# Young's modulus, Debye temperature and lattice parameter a of crystals with the half-Heusler structure that contain silicon

This table holds calculated values of the Young's modulus, Debye temperature and lattice parameter a for 8 crystals with the half-Heusler structure that contain silicon. The calculations were done in SevenNet at the SevenNet-l3i5 level.

```
crystal	Young's modulus (GPa)	elastic Debye temperature (K)	a (Å)
HfRuSi	58	189.8	6.0264
PtIrSi	131	239.8	5.6999
VNiSi	143	424.9	5.4742
TiNiSi	151	449.3	5.5585
HfPtSi	96	216.1	6.0990
NbCoSi	96	309.7	5.6648
CoPtSi	103	253.9	5.5241
VCoSi	116	381.8	5.4477
```

Crystals with a higher Debye temperature mostly have a higher Young's modulus as well, although this is a tendency rather than a strict rule. An exception appears with NbCoSi and PtIrSi. The Young's modulus of NbCoSi is lower (96 GPa, against 131 GPa for PtIrSi), even though NbCoSi has the higher Debye temperature (309.7 K, against 239.8 K).